Calculated minimum direct gap, ionisation energy and electron affinity for films with (010) faces

This section looks at 8 films with (010) faces. For each of them, the minimum direct gap, ionisation energy and electron affinity were calculated with SCAN, using GPAW. The crystal structures used here had been relaxed beforehand with a different method, PBEsol.

| crystal | crystal structure | film | minimum direct gap (eV) | ionisation energy (eV) | electron affinity (eV) |
|---|---|---|---|---|---|
| AlH3(010) | Pnnm | 11.0 Å | 3.44 | 6.58 | 3.2 |
| Li5BrCl4(010) | Immm | 10.3 Å | 5.70 | 6.50 | 0.8 |
| Sr2Ca2H7Br(010) | – | 14 Å, Br at the surface | 3.82 | 6.10 | 2.5 |
| NaAgH2F4(010) | C2/m | 8.8 Å | 3.10 | 5.96 | 2.9 |
| Al3Ga2As3P2(010) | Cm | 7.9 Å | 1.72 | 5.63 | 4.2 |
| Al3As2P(010) | Cc | 6.0 Å | 0.40 | 5.56 | 5.2 |
| AlGaB2N4(010) | Cm | 7.1 Å | 2.43 | 5.49 | 3.1 |
| Si3Ge4C(010) | Cm | 3.8 Å | 0.75 | 5.14 | 4.5 |

On the whole, the minimum direct gap tends to be larger where the ionisation energy is higher. AlH3(010) and Li5BrCl4(010) go against this tendency. AlH3(010) has the higher ionisation energy of the two (6.58 eV against 6.50 eV), but its minimum direct gap (3.44 eV) is smaller than that of Li5BrCl4(010) (5.70 eV). The ionisation energy ranges from 5.14 eV for Si3Ge4C(010) up to 6.58 eV for AlH3(010).